Listed here are the maximum zone-centre phonon frequency without LO shift, density, formation energy and volume per atom of 10 crystals that contain gold, as obtained from MACE-MPA-0 calculations run in MACE.

```
crystal	structure	max. phonon at Γ, no LO shift (cm⁻¹)	density (g/cm³)	formation energy (eV/atom)	volume per atom (Å³)
CuAuHgI4	P222	118.9	6.1	-0.311	37.59
LiAuTe	Fddd	290.9	6.8	-0.538	26.80
In2Au2Sn	P-3m1	120.6	10.0	-0.169	24.66
NiAuBi2	P-3m1	161.1	12.1	-0.071	23.08
AgAu2Sn	P-6m2	145.5	11.4	-0.030	22.66
LiLaAu4Ge4	P4mm	205.4	9.5	-0.362	21.34
Zr2Au	I4/mmm	207.5	10.0	-0.416	21.10
Mg2CdAu	Heusler	216.0	7.7	-0.351	19.21
Ni5AgAu7Sn3	Amm2	196.7	13.3	0.027	16.73
CuAu	P4/mmm	185.5	14.3	-0.047	15.11
```

Crystals with a higher density mostly have a higher formation energy as well. Compare Zr2Au with CuAuHgI4. The density of Zr2Au is higher (10.0 g/cm³ against 6.1 g/cm³), while its formation energy is lower (-0.416 eV/atom against -0.311 eV/atom), contrary to the tendency. The highest formation energy in the table belongs to Ni5AgAu7Sn3, at 0.027 eV/atom. The lowest belongs to LiAuTe, at -0.538 eV/atom. If we separate the 3 crystals that contain tin from the rest, their mean formation energy is -0.057 eV/atom, against -0.299 eV/atom for the rest.